Band gap and surface energy of films with (11-20) faces

For 16 films with (11-20) faces, the band gap and surface energy were calculated with PBEsol. The calculations were run in Quantum ESPRESSO 7.5, and the results are collected in the table below.

```
crystal            crystal structure   film  band gap (eV)  surface energy (J/m²)
ZnTe(11-20)                 wurtzite  4.3 Å           2.76                    0.3
Pb5TeSe2S2(11-20)               R-3m  4.3 Å           1.47                    0.3
In3As2N(11-20)                  P3m1  8.1 Å           0.56                    0.3
Bi4Te3(11-20)                   R-3m  4.4 Å           0.00                    0.4
SrMg2Bi2(11-20)                P-3m1  9.6 Å           0.68                    0.6
Al2GaAs2P(11-20)                P3m1  4.0 Å           1.82                    0.7
Al4InAs3P2(11-20)                R3m  6.0 Å           0.34                    0.8
AlInTeC(11-20)                   R3m  5.8 Å           0.36                    0.9
Al5As2P3(11-20)                  R3m  7.9 Å           1.15                    0.9
InAgO2(11-20)                   R-3m  6.6 Å           0.54                    0.9
AlCu2Ag2(11-20)                  R3m  5.6 Å           0.00                    1.3
Ga2CO(11-20)                     R3m  4.9 Å           0.00                    1.4
AuPd(11-20)                     R-3m  9.9 Å           0.00                    1.7
TiMoN(11-20)                    P3m1  7.5 Å           0.00                    2.9
Zr2CN(11-20)                    R-3m  6.5 Å           0.00                    3.2
TaNbN2(11-20)                  P-6m2  8.8 Å           0.00                    3.3
```

The 4 crystals that contain nitrogen have a mean surface energy of 2.4 J/m². For the others, the mean is 0.8 J/m². The table shows a tendency for the band gap to decrease as the surface energy increases. The tendency does not hold for AlInTeC(11-20) and Bi4Te3(11-20): AlInTeC(11-20) has the higher surface energy, 0.9 J/m² against 0.4 J/m², but a larger band gap, 0.36 eV against 0.00 eV.